This entry holds the lattice thermal conductivity at 300 K and minimum direct gap of 6 crystals of space group Imm2 that contain selenium, as calculated with PBEsol in the unnamed code.

```
crystal	lattice thermal conductivity at 300 K (W/(m K))	minimum direct gap (eV)
ZnCd2SeS2	9.70	1.033
Zn2CdSe3	7.64	0.872
MgCd2SeS2	7.42	1.476
Ga2Se3	5.48	0.630
Cd3Te2Se	4.85	0.473
Cd3TeSeS	4.32	0.444
```

Of all entries, MgCd2SeS2 shows the largest minimum direct gap (1.476 eV) and Cd3TeSeS the smallest (0.444 eV). On the whole, the minimum direct gap rises with the lattice thermal conductivity at 300 K: where the lattice thermal conductivity at 300 K is higher, the minimum direct gap is mostly larger too.

Compare ZnCd2SeS2 and MgCd2SeS2: lattice thermal conductivity at 300 K 9.70 W/(m K) and 7.42 W/(m K), minimum direct gap 1.033 eV and 1.476 eV. Here the crystal with the higher lattice thermal conductivity at 300 K has the smaller minimum direct gap, against the trend. The 3 crystals that contain sulfur have a mean minimum direct gap of 0.984 eV, the others one of 0.658 eV.